# Crystals of space group Imm2: calculated maximum zone-centre phonon frequency without LO shift and longitudinal speed of sound

This table gathers calculated values of the maximum zone-centre phonon frequency without LO shift and longitudinal speed of sound for 12 crystals of space group Imm2. All of them come from GFN1-xTB calculations run in tblite.

```
crystal     max. phonon at Γ, no LO shift (cm⁻¹)  longitudinal speed of sound (km/s)
Ga2InAs3                                  253.13                                 4.1
Ga5SbAs4                                  229.59                                 4.3
In5AsP4                                   346.34                                 4.5
AlGa2As2P                                 378.93                                 4.9
Si3Ge5Sn2                                 351.41                                 5.0
Al3Ga2As4P                                383.53                                 5.1
Al5As4P                                   413.95                                 5.5
AlGaInP3                                  379.50                                 5.7
Si7GeSn2                                  460.40                                 5.9
Al5SbP4                                   431.04                                 6.4
Al5AsP3N                                  437.76                                 6.6
Si5Sn                                     478.60                                 6.7
```

Comparing the columns shows that a higher maximum zone-centre phonon frequency without LO shift mostly accompanies a higher longitudinal speed of sound, even if the pattern has exceptions. A counterexample appears with Ga5SbAs4 and Ga2InAs3: with 4.3 km/s against 4.1 km/s, Ga5SbAs4 has the higher longitudinal speed of sound, and still its maximum zone-centre phonon frequency without LO shift is lower, at 229.59 cm⁻¹ compared with 253.13 cm⁻¹. Looking at the longitudinal speed of sound column, Si5Sn stands at the top with 6.7 km/s, whereas Ga2InAs3, at 4.1 km/s, has the lowest longitudinal speed of sound of the table. The 5 crystals that contain gallium have a mean longitudinal speed of sound of 4.8 km/s, while the remaining crystals average 5.8 km/s. The calculations say nothing about whether each of these crystals can be made, and a number of them exist only on paper.